The table lists the distance to the site's neighbours and density of states near the Fermi level of 14 point defects in crystals that contain barium, calculated with PBEsol in VASP.

| crystal | crystal structure | defect | mean distance to neighbours (Å) | DOS within 0.4 eV of the Fermi level (states/eV per atom) |
|---|---|---|---|---|
| BaMoO3 | cubic perovskite | 4.17% N | 1.90 | 0.35 |
| Ba3ZnRu2O9 | P-3m1 | Rh-doped, cell of 30 atoms | 1.98 | 0.61 |
| Ba2NbFeO6 | P4/mmm | 16.7% N | 2.02 | 0.31 |
| Ba2TiRuO6 | P4/mmm | 8.33% H | 2.09 | 0.33 |
| Ba2LiOsO6 | Fm-3m | 4.17% S | 2.24 | 0.49 |
| BaMg4Si3 | P4/mmm | 8.33% Ge | 2.47 | 0.19 |
| BaIr2P2 | I4/mmm | 10% As | 2.49 | 0.46 |
| BaRh2As2 | I4/mmm | 25% Pt | 2.50 | 0.70 |
| Ba2Pd4BiAs3 | I4mm | 25% Cu | 2.53 | 0.37 |
| BaPtP | P2_13 | 12.5% Te | 2.67 | 0.40 |
| BaPd2As2 | P4/mmm | 12.5% Sb | 2.73 | 0.52 |
| BaAl2In2 | Imm2 | 25% Si | 2.78 | 0.32 |
| BaPd2 | cubic Laves | Pt-doped, cell of 24 atoms | 2.78 | 0.31 |
| BaCoO3 | P6_3/mmc | 16.7% Sr | 2.83 | 0.44 |

Across these crystals, density of states near the Fermi level and distance to the site's neighbours vary without a clear connection. BaCoO3 with 16.7% Sr has the largest distance to the site's neighbours in the table (2.83 Å), BaMoO3 with 4.17% N the smallest distance to the site's neighbours (1.90 Å).